This table collects calculated electron affinity, layer spacing and minimum direct gap for 13 sheets that contain oxygen. All values come from PBE+D3(BJ) calculations carried out in GPAW 26.7.0.

```
crystal                    form  electron affinity (eV)  layer spacing (Å)  minimum direct gap (eV)
MgH2O2                 5 layers                   1.037              4.598                      3.4
NaBH4O4                2 layers                   1.160              5.234                      4.7
K2Pb3C3O9F2            2 layers                   1.988             11.706                      3.1
ZrP2H2O6               2 layers                   2.216              5.466                      4.3
SbPO4                  2 layers                   2.406              5.167                      4.2
YIO                    2 layers                   2.757              9.140                      3.8
ZnWO4                  2 layers                   4.196              6.457                      3.6
Si2CO2                 3 layers                   4.526              6.247                      2.7
WO2                    4 layers                   4.957              5.037                      1.6
SbBrO                  2 layers                   5.009              8.249                      2.3
PtO2         parallel, O over O                   5.350              4.851                      2.0
WMoO4                  3 layers                   5.389              5.011                      1.5
Ge2CO2                 4 layers                   6.095              6.230                      1.5
```

As a rule, though not without exceptions, the crystals whose minimum direct gap is larger have the smaller electron affinity. One exception is ZrP2H2O6: its minimum direct gap of 4.3 eV is larger than the 3.4 eV of MgH2O2, but its electron affinity, 2.216 eV, is larger than that of MgH2O2, 1.037 eV. YIO and K2Pb3C3O9F2 also depart from the tendency: YIO has the larger minimum direct gap (3.8 eV against 3.1 eV), yet its electron affinity of 2.757 eV is larger than the 1.988 eV of K2Pb3C3O9F2. Crystals that contain hydrogen, 3 in number, show a mean electron affinity of 1.471 eV, compared with 4.267 eV for the rest.